Using G0W0@PBE calculations run in ABINIT, the band gaps were determined for 10 crystals of two elements. The results are shown below. The geometries were taken from an earlier relaxation with PBE. Unlike the other columns, the mean atomic mass does not come from the calculations. It is fixed by the formula of each crystal.

```
crystal,band gap (eV),mean atomic mass (u)
BaF2 (fluorite),9.5,58
LiCl (wurtzite),8.8,21
LiBr (wurtzite),7.3,43
CsBr (rock salt),6.6,106
LiI (wurtzite),6.2,67
SrC2 (I4/mmm),3.6,37
SiC (wurtzite),3.1,20
BP (zinc blende),2.0,21
SnC (wurtzite),1.3,65
GeS (R3m),0.6,52
```

At 9.5 eV, the band gap of BaF2 is largest among these crystals, and at 0.6 eV, that of GeS is smallest. The band gap and the mean atomic mass do not appear to be related in any consistent way for these crystals.